## Crystals that contain tellurium compared by density, minimum direct gap and effective hole mass

We calculate the density, minimum direct gap and effective hole mass of 8 crystals that contain tellurium. We use SCAN and run the calculations in GPAW 26.7.0. The table below shows the results.

```json
[
  {"crystal": "Zn2TeSe", "structure": "P3m1", "density (g/cm³)": 5.56, "minimum direct gap (eV)": 0.95, "hole mass (mₑ)": 0.3},
  {"crystal": "K3TeF", "structure": "Pm-3m", "density (g/cm³)": 3.06, "minimum direct gap (eV)": 3.14, "hole mass (mₑ)": 0.8},
  {"crystal": "Tl2Te5", "structure": "I4/m", "density (g/cm³)": 6.97, "minimum direct gap (eV)": 0.40, "hole mass (mₑ)": 0.3},
  {"crystal": "In2Te5", "structure": "I4/m", "density (g/cm³)": 5.85, "minimum direct gap (eV)": 1.29, "hole mass (mₑ)": 0.4},
  {"crystal": "Mg3TeSe2", "structure": "I-4m2", "density (g/cm³)": 3.48, "minimum direct gap (eV)": 2.73, "hole mass (mₑ)": 0.8},
  {"crystal": "BaTe", "structure": "rock salt", "density (g/cm³)": 4.99, "minimum direct gap (eV)": 2.32, "hole mass (mₑ)": 0.4},
  {"crystal": "B2Te5", "structure": "I4/m", "density (g/cm³)": 5.82, "minimum direct gap (eV)": 1.21, "hole mass (mₑ)": 0.3},
  {"crystal": "Cd2TeS", "structure": "P3m1", "density (g/cm³)": 5.39, "minimum direct gap (eV)": 0.39, "hole mass (mₑ)": 0.2}
]
```

The density ranges from 3.06 g/cm³ for K3TeF to 6.97 g/cm³ for Tl2Te5. Crystals with a higher density mostly have a smaller minimum direct gap. An exception is In2Te5 against Cd2TeS. Its density is higher (5.85 g/cm³ against 5.39 g/cm³), yet its minimum direct gap is larger (1.29 eV against 0.39 eV).